Maximum atomic spin moment and volume per atom for crystals that contain copper

Set: 11 crystals that contain copper. Quantities: maximum atomic spin moment and volume per atom. Source: PBEsol calculations in VASP 6.6.1.

```
crystal,max. spin moment of an atom (μB),volume per atom (Å³)
FeCuO2 (C2/m),3.474,10.9
Fe5Cu3 (R-3m),2.480,11.2
CdCu5O6 (Cm),0.248,11.6
CuMoN2 (P6_3/mmc),0.339,9.5
Co2NiCu (P3m1),1.586,10.6
Co2NiCu2 (P3m1),1.616,10.7
NiCu (C2),0.221,10.8
CoCu (Imma),1.635,10.9
AlCoCu (Imma),0.935,12.2
Cs6ZnCuCl10 (I-42m),0.502,33.1
Co3Cu3Sn2 (Amm2),0.897,12.9
```

The maximum atomic spin moment spans from 0.221 μB for NiCu to 3.474 μB for FeCuO2. The maximum atomic spin moment gives no useful guide to the volume per atom for these crystals.